The volume per atom, formation energy and density below are computed values. We got them with PBEsol in GPAW, for 17 crystals that contain scandium. The mean atomic mass isn't a calculated result. It follows straight from the formula.

| crystal | volume per atom (Å³) | formation energy (eV/atom) | mean atomic mass (u) | density (g/cm³) |
|---|---|---|---|---|
| SrSc2TiO6 (Imm2) | 12.2 | -3.27 | 32.14 | 4.377 |
| ScRh6Se2C2 (Pm) | 14.0 | -0.14 | 76.76 | 9.117 |
| Sc2NbVGa4Sb4 (C222) | 18.9 | -0.32 | 83.31 | 7.332 |
| ScSbO3 (R3m) | 14.5 | -2.44 | 42.94 | 4.919 |
| La2ScIn9 (P-3m1) | 24.6 | -0.47 | 113.01 | 7.623 |
| ScTe (wurtzite) | 31.7 | -0.70 | 86.28 | 4.525 |
| ScNbSi4 (I4/mmm) | 17.1 | -0.25 | 41.70 | 4.042 |
| ScAlInN3 (P3m1) | 10.7 | -0.98 | 38.13 | 5.928 |
| NaSc2AgTe2Se2 (P4/mmm) | 23.1 | -0.98 | 79.24 | 5.699 |
| ScBiO3 (R3c) | 13.5 | -2.43 | 60.39 | 7.438 |
| YScSiGeO7 (P1) | 12.6 | -2.93 | 31.51 | 4.149 |
| YScAl2O6 (P4/mmm) | 9.7 | -3.09 | 28.38 | 4.838 |
| Sc2TaNbO8 (Cm) | 13.6 | -3.19 | 40.98 | 5.018 |
| ScMoC2 (P6_3/mmc) | 10.8 | -0.46 | 41.23 | 6.320 |
| Sc2Al (P6_3/mmc) | 20.7 | -0.36 | 38.96 | 3.133 |
| ScInGe2O7 (C2) | 12.8 | -2.13 | 37.91 | 4.921 |
| Sc2AlGaN4 (P4/mmm) | 10.2 | -1.29 | 30.33 | 4.941 |

For the volume per atom, the two ends are ScTe at 31.7 Å³ and YScAl2O6 at 9.7 Å³. Now compare the volume per atom with the mean atomic mass. A larger volume per atom mostly comes with a higher mean atomic mass. The trend isn't perfect. Compare Sc2Al with ScBiO3. Volume per atom: 20.7 Å³ and 13.5 Å³. Mean atomic mass: 38.96 u and 60.39 u. So Sc2Al has the larger volume per atom, but its mean atomic mass is lower. Another exception is YScSiGeO7 and ScAlInN3. Of the two, YScSiGeO7 has the larger volume per atom, 12.6 Å³ to 10.7 Å³. Yet the mean atomic mass of YScSiGeO7 is lower, 31.51 u to 38.13 u. Average the volume per atom over the 7 crystals that contain oxygen. You get 12.7 Å³. Over the rest, 18.2 Å³.